**Crystals that contain germanium: mean nearest-neighbour distance and formation energy**

Calculations with PBE in VASP gave the mean nearest-neighbour distance and formation energy of 18 crystals that contain germanium shown in the table. The column for mean atomic mass is computed from the formula alone.

| crystal | mean nearest-neighbour distance (Å) | mean atomic mass (u) | formation energy (eV/atom) |
|---|---|---|---|
| Ge2Sn (P-6m2) | 2.57 | 88.0 | 0.062 |
| Ge2Sn3C9 (R3m) | 1.82 | 43.5 | 0.997 |
| Ni2Pd4SiGe2 (Pm) | 2.41 | 79.6 | −0.483 |
| TaWGe4 (Cmmm) | 2.74 | 109.2 | −0.053 |
| SiGeO4 (Imm2) | 1.65 | 27.5 | −2.158 |
| GePbCl4 (R-3m) | 2.88 | 70.3 | −0.906 |
| CoNi6PdSi4Ge4 (Cm) | 2.34 | 57.5 | −0.400 |
| SiGe5Sn2 (P3m1) | 2.52 | 78.6 | 0.073 |
| Pd3Pt5Si4Ge4 (Cm) | 2.48 | 106.1 | −0.551 |
| GeSb2Te3S (Imm2) | 2.72 | 104.4 | −0.007 |
| Si3Ge2C5 (Cm) | 1.91 | 29.0 | −0.006 |
| NiPt3Si3Ge (Pm) | 2.42 | 100.1 | −0.566 |
| TiGe2O6 (C222) | 1.76 | 32.1 | −2.068 |
| Ti4Ni4Si3Ge (Pm) | 2.41 | 48.6 | −0.804 |
| Si5Ge7 (P3m1) | 2.42 | 54.1 | 0.021 |
| Si2GeSn3C6 (Cm) | 1.97 | 46.4 | 0.480 |
| Ge3SeS5 (C2) | 2.26 | 50.8 | −0.320 |
| Ge3Sn3N8 (P-6) | 1.91 | 49.0 | 0.185 |

Among the crystals listed, formation energy is highest for Ge2Sn3C9 and lowest for SiGeO4, with 0.997 eV/atom and −2.158 eV/atom respectively. No clear dependence of formation energy on mean atomic mass is apparent in these data. Mean formation energy: 0.490 eV/atom for the 3 crystals that contain carbon, −0.532 eV/atom for the rest.